## Computed shear modulus, volume per atom and maximum zone-centre phonon frequency without LO shift for a set of crystals of space group Cm that contain sulfur

Calculated shear modulus, volume per atom and maximum zone-centre phonon frequency without LO shift are given below for 12 crystals of space group Cm that contain sulfur. All values were obtained with MACE-MPA-0 using MACE.

| crystal | shear modulus (GPa) | volume per atom (Å³) | max. phonon at Γ, no LO shift (cm⁻¹) |
|---|---|---|---|
| Cd4HgTe3S2 | 13.93 | 32.3 | 253.14 |
| CoNiSiS4 | 33.72 | 16.3 | 353.29 |
| MgHgS2 | 17.07 | 25.1 | 312.78 |
| Zn5SeS4 | 30.25 | 20.9 | 307.39 |
| Zn4TeS3 | 26.16 | 22.4 | 283.79 |
| HfSn3Se2S6 | 20.58 | 25.0 | 308.42 |
| Zr2Hf2SeS7 | 23.67 | 24.2 | 313.15 |
| ZrSn3Se2S6 | 19.96 | 25.1 | 305.93 |
| Cd6SeS5 | 14.62 | 26.9 | 270.83 |
| Zn3HgTeS3 | 19.08 | 23.9 | 274.80 |
| Mg5SeS4 | 18.55 | 24.0 | 342.13 |
| TiSn3Se2S6 | 20.94 | 23.9 | 303.32 |

On the whole, the shear modulus tends to be lower where the volume per atom is larger. The tendency does not hold for Zr2Hf2SeS7 and Zn3HgTeS3. Although Zr2Hf2SeS7 has a larger volume per atom (24.2 Å³, against 23.9 Å³ for Zn3HgTeS3), its shear modulus of 23.67 GPa is higher than the 19.08 GPa of Zn3HgTeS3. Crystals that contain mercury, of which there are 3, have a mean shear modulus of 16.69 GPa. The rest average 23.16 GPa. The shear modulus shows no steady trend through TiSn3Se2S6 20.94 GPa, ZrSn3Se2S6 19.96 GPa, HfSn3Se2S6 20.58 GPa, where a single element is exchanged for the next one down the group.